Point defects in crystals that contain copper: density of states near the Fermi level, distance to the site's neighbours and change in volume per atom

The table below gathers 11 point defects in crystals that contain copper and gives their density of states near the Fermi level, distance to the site's neighbours and change in volume per atom, all calculated with LDA in GPAW 26.7.0.

| crystal | crystal structure | defect | DOS within 0.4 eV of the Fermi level (states/eV per atom) | mean distance to neighbours (Å) | change in volume (%) |
|---|---|---|---|---|---|
| CuS2 | Pa-3 | Br-doped, cell of 24 atoms | 0.470 | 2.33 | 1.9 |
| Ga2Cu | P4/mmm | Ni-doped, cell of 24 atoms | 0.258 | 2.59 | -1.0 |
| Cu2AuBi3 | P-3m1 | 25% Li | 0.430 | 2.82 | 0.8 |
| AlCu | C2/m | 20% Ga | 0.207 | 2.65 | 0.2 |
| Cu | fcc | 6.25% Be | 0.291 | 2.46 | -1.5 |
| NaCu4S4 | P-3m1 | 25% Cl | 0.633 | 2.57 | 8.1 |
| Al2Cu | I4/mcm | 25% Li | 0.287 | 2.89 | -1.0 |
| Cu2TeSe | P3m1 | 11.1% Cl | 0.386 | 2.53 | 0.5 |
| YCu4Pt | F-43m | Ag-doped, cell of 24 atoms | 0.481 | 2.51 | 1.8 |
| Al4CuRu | P4/mmm | 12.5% Zn | 0.349 | 2.73 | -0.7 |
| Ga4CuRu | Pmmm | Mo-doped, cell of 24 atoms | 0.414 | 2.57 | 1.7 |

The highest density of states near the Fermi level in the table belongs to NaCu4S4 with 25% Cl, at 0.633 states/eV per atom, while AlCu with 20% Ga sits at the other end with 0.207 states/eV per atom. In most cases, the crystals with the larger change in volume per atom are also the ones with the higher density of states near the Fermi level. AlCu with 20% Ga and Cu with 6.25% Be go against the tendency: AlCu with 20% Ga has the larger change in volume per atom of the two (0.2 % against -1.5 %), while its density of states near the Fermi level is lower (0.207 states/eV per atom against 0.291 states/eV per atom). A mean density of states near the Fermi level of 0.281 states/eV per atom for the 3 crystals that contain aluminium stands against 0.420 states/eV per atom for all the others.